## Results for crystals that contain lutetium: minimum optical phonon frequency and elastic constant C44

Scope: 10 crystals that contain lutetium. Quantities: minimum optical phonon frequency and elastic constant C44. All were calculated with PBEsol in GPAW.

| crystal | min. optical phonon at Γ (cm⁻¹) | C44 (GPa) |
|---|---|---|
| LuYAgOs (F-43m) | 96 | 53.84 |
| Lu2YF9 (P-3m1) | 32 | 23.07 |
| LuPd3 (Cu3Au type) | 117 | 89.14 |
| LaLuO3 (P3m1) | 99 | 70.67 |
| LuBSe3 (R-3c) | 12 | 27.49 |
| RbLuF4 (R-3m) | 60 | 30.53 |
| Lu3TlC (Pm-3m) | 79 | 73.67 |
| LuScAl2O6 (P-3m1) | 102 | 133.80 |
| LaLuO3 (P6_3/mmc) | 57 | 65.49 |
| LuNiSb (half-Heusler) | 162 | 61.92 |

In most cases, a higher elastic constant C44 goes with a higher minimum optical phonon frequency. Compare Lu3TlC and LuNiSb. Elastic constant C44: 73.67 GPa and 61.92 GPa. Minimum optical phonon frequency: 79 cm⁻¹ and 162 cm⁻¹. So Lu3TlC has the higher elastic constant C44 but the lower minimum optical phonon frequency. The same kind of exception occurs for LaLuO3 (P6_3/mmc) and LuYAgOs. LaLuO3 (P6_3/mmc) has the higher elastic constant C44, 65.49 GPa compared with 53.84 GPa. Its minimum optical phonon frequency, however, is lower, 57 cm⁻¹ compared with 96 cm⁻¹. Mean elastic constant C44: 89.99 GPa for the 3 crystals that contain oxygen, 51.38 GPa for the rest. LuScAl2O6 has the highest elastic constant C44 in the table, at 133.80 GPa. Lu2YF9 has the lowest, at 23.07 GPa.